### Crystals that contain indium: minimum direct gap and effective hole mass

Calculations with TASK in GPAW gave the minimum direct gap and effective hole mass listed here. The table holds 12 crystals that contain indium. Before these calculations, the structures had been relaxed with PBEsol.

| crystal | structure | minimum direct gap (eV) | hole mass (mₑ) |
|---|---|---|---|
| InAs | zinc blende | 0.679 | 0.098 |
| InAlSb2 | P3m1 | 1.336 | 0.192 |
| InN | wurtzite | 0.498 | 0.209 |
| InP | zinc blende | 1.850 | 0.217 |
| In3CuP2Te2 | P-4m2 | 0.770 | 0.231 |
| GaIn2P3 | I-4m2 | 1.993 | 0.233 |
| AlGaInP3 | P3m1 | 2.183 | 0.307 |
| Ga2InN3 | I-4m2 | 1.596 | 0.332 |
| AlInP2 | P3m1 | 2.718 | 0.383 |
| NaInSe2 | R-3m | 2.508 | 0.654 |
| KInS2 | R-3m | 3.566 | 0.755 |
| NaInS2 | R-3m | 3.328 | 0.813 |

As a rule, a larger minimum direct gap comes with a larger effective hole mass. The rule is not strict. Compare GaIn2P3 with Ga2InN3. GaIn2P3 has the larger minimum direct gap: 1.993 eV against 1.596 eV. Its effective hole mass is smaller, though: 0.233 mₑ against 0.332 mₑ. The largest minimum direct gap in the table belongs to KInS2. The smallest belongs to InN.